Elastic constant C12, elastic constant C11 and transverse speed of sound across crystals of four elements

The table lists elastic constant C12, elastic constant C11 and transverse speed of sound for 8 crystals of four elements, calculated with SevenNet-0 in SevenNet. Mean atomic mass is not a calculated result. It follows from the formula. Calculations of this kind leave open whether each crystal can be made. Some of them exist only on paper.

| crystal | C12 (GPa) | mean atomic mass (u) | C11 (GPa) | transverse speed of sound (km/s) |
|---|---|---|---|---|
| ZrCoBC (P4/nmm) | 212.24 | 43.2 | 315.40 | 3.21 |
| Sr2HfTiO6 (P4/m) | 89.29 | 49.8 | 264.93 | 3.92 |
| BeFeCoSi (F-43m) | 180.45 | 38.0 | 262.34 | 3.05 |
| Ba4ZrSn3O12 (Im-3m) | 85.29 | 59.4 | 255.95 | 3.55 |
| MgZnCdO3 (P3m1) | 126.93 | 41.7 | 237.61 | 2.89 |
| Ti3Co3Si2Ge (P-62m) | 139.61 | 49.9 | 232.99 | 2.94 |
| MgCd3Te2Se2 (P3m1) | 31.54 | 96.8 | 50.96 | 1.48 |
| Cs2LiLaI6 (Fm-3m) | 9.38 | 117.3 | 19.93 | 1.11 |

At the top of the transverse speed of sound range is Sr2HfTiO6 with 3.92 km/s. At the bottom is Cs2LiLaI6 with 1.11 km/s. In most pairs of crystals, the one with the higher elastic constant C11 also has the higher transverse speed of sound. The tendency does not hold for ZrCoBC and Sr2HfTiO6. Despite a higher elastic constant C11 (315.40 GPa against 264.93 GPa), ZrCoBC has a lower transverse speed of sound, 3.21 km/s against 3.92 km/s. Averaged over the 3 crystals that contain oxygen, transverse speed of sound is 3.45 km/s. Over the remaining crystals it is 2.36 km/s.